### Density of states near the Fermi level and work function of films with (111) faces

Here are the density of states near the Fermi level and work function for 6 films with (111) faces. All values were calculated with PBE, using CP2K. Before these calculations, the structures had been relaxed with PBEsol.

| crystal | crystal structure | film | DOS within 0.2 eV of the Fermi level (states/eV per atom) | work function (eV) |
|---|---|---|---|---|
| Al2Pt(111) | antifluorite | 17.0 Å | 0.416 | 4.21 |
| Ni3Pt(111) | Cu3Au type | 4.2 Å | 1.601 | 5.19 |
| Cd(111) | fcc | 17.7 Å | 0.326 | 3.87 |
| W(111) | Pm-3n | 6.9 Å | 0.991 | 4.39 |
| CoSi2(111) | fluorite | 12.3 Å | 0.523 | 5.04 |
| Fe3Pt(111) | Cu3Au type | 8.5 Å | 1.123 | 4.57 |

There is a general tendency for the work function and the density of states near the Fermi level to rise together, though not in every case. This does not hold for CoSi2(111) and W(111). Although CoSi2(111) has a larger work function, 5.04 eV against 4.39 eV, its density of states near the Fermi level of 0.523 states/eV per atom is lower than the 0.991 states/eV per atom of W(111). The 3 crystals that contain platinum have a mean density of states near the Fermi level of 1.047 states/eV per atom, the others one of 0.613 states/eV per atom.